# Crystals of space group R-3 that contain tellurium: computed lattice parameter a and density

I calculated the lattice parameter a and density of 12 crystals of space group R-3 that contain tellurium with rev-vdW-DF2 in VASP 6.6.1. The results are in the table. The mean atomic masses are taken from the formulas and were not calculated.

| crystal | a (Å) | density (g/cm³) | mean atomic mass (u) |
|---|---|---|---|
| SiSbTe3 | 7.235 | 5.50 | 106.53 |
| CrSiTe3 | 6.813 | 5.62 | 92.58 |
| ZnPTe3 | 6.863 | 5.64 | 95.83 |
| CdPTe3 | 7.090 | 5.81 | 105.24 |
| GeSbTe3 | 7.316 | 5.92 | 115.44 |
| CrGeTe3 | 6.889 | 6.05 | 101.49 |
| CrSnTe3 | 7.086 | 6.24 | 110.70 |
| MnPTe3 | 6.888 | 6.33 | 93.74 |
| NiPTe3 | 6.905 | 6.56 | 94.49 |
| GeBiTe3 | 7.407 | 6.57 | 132.88 |
| FePTe3 | 6.826 | 6.70 | 93.92 |
| MoSn2Te6 | 7.362 | 6.80 | 122.11 |

The lattice parameter a ranges from 6.813 Å for CrSiTe3 to 7.407 Å for GeBiTe3. In most cases, the crystal with the larger lattice parameter a also has the higher mean atomic mass. Not every pair follows the tendency. SiSbTe3 has a larger lattice parameter a than CrSnTe3 (7.235 Å against 7.086 Å), yet its mean atomic mass of 106.53 u is lower than the 110.70 u of CrSnTe3. For the 5 crystals that contain phosphorus, the lattice parameter a averages 6.914 Å. The remaining crystals average 7.158 Å. The lattice parameter a increases step by step along CrSiTe3 6.813 Å, CrGeTe3 6.889 Å, CrSnTe3 7.086 Å, where only one element moves down a group.